# Crystals of two elements and their calculated Fermi velocity, mean nearest-neighbour distance and formation energy

We consider 11 crystals of two elements. Their Fermi velocity, mean nearest-neighbour distance and formation energy were calculated at the rSCAN level with GPAW 26.7.0 and are listed in the table.

| crystal | mean Fermi velocity (×10⁵ m/s) | mean nearest-neighbour distance (Å) | formation energy (eV/atom) |
|---|---|---|---|
| FeSi (CsCl type) | 1.37 | 2.3725 | −0.2105 |
| CoSi (P6_3/mmc) | 3.57 | 2.2307 | 0.2598 |
| Cu2Rh (CdI2 type) | 3.77 | 2.5497 | 0.0385 |
| CoSi (CsCl type) | 3.85 | 2.4007 | −0.2977 |
| TiCu2 (P6/mmm) | 4.28 | 2.4662 | −0.1044 |
| Cu2Ir (CdI2 type) | 4.31 | 2.5545 | 0.0632 |
| AuPt (CsCl type) | 4.52 | 2.7820 | 0.1230 |
| VCr (CsCl type) | 4.61 | 2.5088 | 0.0538 |
| VSi2 (I4/mmm) | 5.31 | 2.5530 | −0.3677 |
| TaCu2 (P6/mmm) | 5.44 | 2.5012 | 0.0412 |
| CuSi (CsCl type) | 12.26 | 2.5859 | 0.4304 |

In general, the mean nearest-neighbour distance is larger where the Fermi velocity is higher, with some exceptions. An example that departs from the trend is TaCu2. Its Fermi velocity of 5.44 ×10⁵ m/s lies above the 4.31 ×10⁵ m/s of Cu2Ir, yet its mean nearest-neighbour distance is smaller: 2.5012 Å against 2.5545 Å.